# Table of maximum gap near the Fermi level and distance to the site's neighbours for silicon-doped crystals

What follows is a table of maximum gap near the Fermi level and distance to the site's neighbours for 6 silicon-doped crystals, computed with r2SCAN in the unnamed plane-wave code.

```
crystal	crystal structure	defect	max. gap near the Fermi level (eV)	mean distance to neighbours (Å)
BSb	zinc blende	Si-doped, cell of 32 atoms	0.51	2.522
GeSb2Te4	–	Si-doped, sheet, cell of 28 atoms	0.75	2.972
Ga7SbAs3P3	Imm2	Si-doped, cell of 28 atoms	0.87	2.386
AlGa3P4	P-4m2	Si-doped, cell of 32 atoms	1.49	2.394
ZnTe	wurtzite	Si-doped, cell of 36 atoms	1.68	2.403
AlGaInP3	C2	Si-doped, cell of 36 atoms	1.75	2.291
```

The maximum gap near the Fermi level ranges from 0.51 eV for Si-doped BSb up to 1.75 eV for Si-doped AlGaInP3. On the whole, the distance to the site's neighbours goes down as the maximum gap near the Fermi level goes up: where the maximum gap near the Fermi level is larger, the distance to the site's neighbours is mostly smaller. The tendency does not hold for Si-doped ZnTe and Si-doped Ga7SbAs3P3. Although Si-doped ZnTe has a larger maximum gap near the Fermi level (1.68 eV against 0.87 eV), its distance to the site's neighbours (2.403 Å) is larger than that of Si-doped Ga7SbAs3P3 (2.386 Å). Averaged over the 3 crystals that contain antimony, the maximum gap near the Fermi level is 0.71 eV. For the remaining crystals the mean is 1.64 eV.